# Calculated volume per atom and density of crystals of space group P-3m1 that contain sulfur

For 14 crystals of space group P-3m1 that contain sulfur, the table gives the volume per atom and density as calculated with PBE in VASP 6.6.1. We take the mean atomic mass from the formula, so it does not depend on the calculations.

| crystal | volume per atom (Å³) | density (g/cm³) | mean atomic mass (u) |
|---|---|---|---|
| Li3S2 | 15.8 | 1.8 | 17.0 |
| Li2BeS3 | 14.3 | 2.3 | 19.8 |
| Na3S2 | 23.3 | 1.9 | 26.6 |
| Mg2S | 20.9 | 2.1 | 26.9 |
| Mg3S2 | 21.1 | 2.2 | 27.4 |
| MgS | 18.3 | 2.6 | 28.2 |
| Mg5ZnS6 | 17.6 | 3.0 | 31.6 |
| GaSi2S2 | 20.9 | 3.0 | 38.0 |
| Zn3S5 | 18.8 | 3.9 | 44.6 |
| VMo3S8 | 20.0 | 4.1 | 49.6 |
| Ag2PdS2 | 18.4 | 7.0 | 77.3 |
| Nb2WS2 | 18.9 | 7.6 | 86.8 |
| Nb2Sn2S | 21.3 | 7.1 | 91.1 |
| Hf2W2TeS | 19.6 | 12.5 | 147.4 |

Knowing the volume per atom of a crystal here says little about its mean atomic mass. Although the volume per atom of Mg3S2 (21.1 Å³) is close to that of Nb2Sn2S (21.3 Å³), the two differ clearly in mean atomic mass, with 27.4 u and 91.1 u. Of all crystals listed, Na3S2 shows the largest volume per atom, at 23.3 Å³, while Li2BeS3 shows the smallest, at 14.3 Å³.